### Computed volume per atom, shear modulus and longitudinal speed of sound for crystals that contain tantalum

For 9 crystals that contain tantalum, volume per atom, shear modulus and longitudinal speed of sound were calculated with r2SCAN+rVV10, using VASP 6.6.1. The results are tabulated below.

```json
[
  {"crystal": "KTaSe3 (cubic perovskite)", "volume per atom (Å³)": 26.0, "shear modulus (GPa)": 37, "longitudinal speed of sound (km/s)": 4.62},
  {"crystal": "KTaS3 (cubic perovskite)", "volume per atom (Å³)": 22.5, "shear modulus (GPa)": 49, "longitudinal speed of sound (km/s)": 5.82},
  {"crystal": "TaFeSb (half-Heusler)", "volume per atom (Å³)": 17.2, "shear modulus (GPa)": 100, "longitudinal speed of sound (km/s)": 5.32},
  {"crystal": "TaRu3 (Cu3Au type)", "volume per atom (Å³)": 14.5, "shear modulus (GPa)": 140, "longitudinal speed of sound (km/s)": 5.97},
  {"crystal": "TaAlRu2 (Heusler)", "volume per atom (Å³)": 14.5, "shear modulus (GPa)": 152, "longitudinal speed of sound (km/s)": 6.31},
  {"crystal": "TaSi2 (I4/mmm)", "volume per atom (Å³)": 14.5, "shear modulus (GPa)": 156, "longitudinal speed of sound (km/s)": 6.66},
  {"crystal": "TaSi2 (P6_222)", "volume per atom (Å³)": 14.4, "shear modulus (GPa)": 159, "longitudinal speed of sound (km/s)": 6.71},
  {"crystal": "KTaO3 (cubic perovskite)", "volume per atom (Å³)": 12.7, "shear modulus (GPa)": 137, "longitudinal speed of sound (km/s)": 7.52},
  {"crystal": "TaB2 (P6/mmm)", "volume per atom (Å³)": 9.1, "shear modulus (GPa)": 206, "longitudinal speed of sound (km/s)": 6.95}
]
```

As a rule, the shear modulus is lower in crystals whose volume per atom is larger. TaSi2 (I4/mmm) and KTaO3 break the pattern. Volume per atom: 14.5 Å³ for TaSi2 (I4/mmm), 12.7 Å³ for KTaO3. Shear modulus: 156 GPa for TaSi2 (I4/mmm), 137 GPa for KTaO3, so the shear modulus of TaSi2 (I4/mmm) is higher. Shear modulus ranges from 37 GPa for KTaSe3 to 206 GPa for TaB2. The 3 crystals that contain potassium have a mean shear modulus of 74 GPa. The others average 152 GPa. In the series KTaO3 137 GPa, KTaS3 49 GPa, KTaSe3 37 GPa, each step down the group gives a lower value of shear modulus.